For each of 13 films with (010) faces that contain germanium, the mean nearest-neighbour distance and surface energy were calculated using SevenNet-0 as implemented in SevenNet, and the results are collected in the following table.

```
crystal          crystal structure    film  mean nearest-neighbour distance (Å)  surface energy (J/m²)
PtGe2(010)                    Pnnm  15.5 Å                                 2.52                   0.79
NiPdSiGe(010)               Pmc2_1  11.8 Å                                 2.38                   1.38
PdPtSiGe(010)               P2_1/m   3.6 Å                                 2.40                   0.97
VMo2Si5Ge(010)                  Cm   6.8 Å                                 2.53                   1.18
SiGeO4(010)                   Cmmm  15.3 Å                                 1.82                   0.96
Ba6SiGeI4(010)                Fdd2   7.1 Å                                 3.37                   0.16
NiPtGe2(010)                Pmc2_1   6.1 Å                                 2.40                   1.20
Si4Ge6SnPb(010)                 Cm   6.1 Å                                 2.45                   0.69
W2Si3Ge(010)                  Cmmm   7.9 Å                                 2.59                   0.89
NiPd2IrGe2(010)             P2_1/m   7.5 Å                                 2.42                   1.27
Ge2SiN4(010)                P2_1/m   6.0 Å                                 1.73                   2.02
TiNiGe2(010)                Pmn2_1  11.5 Å                                 2.47                   1.14
TiGe2(010)                    Fddd   6.4 Å                                 2.63                   0.82
```

The mean nearest-neighbour distance ranges from 1.73 Å for Ge2SiN4(010) to 3.37 Å for Ba6SiGeI4(010). There is a general tendency for the mean nearest-neighbour distance to decrease as the surface energy increases. NiPd2IrGe2(010) and SiGeO4(010) provide a counterexample. The surface energy of NiPd2IrGe2(010) is higher (1.27 J/m² against 0.96 J/m²), but the mean nearest-neighbour distance of NiPd2IrGe2(010) is larger (2.42 Å against 1.82 Å).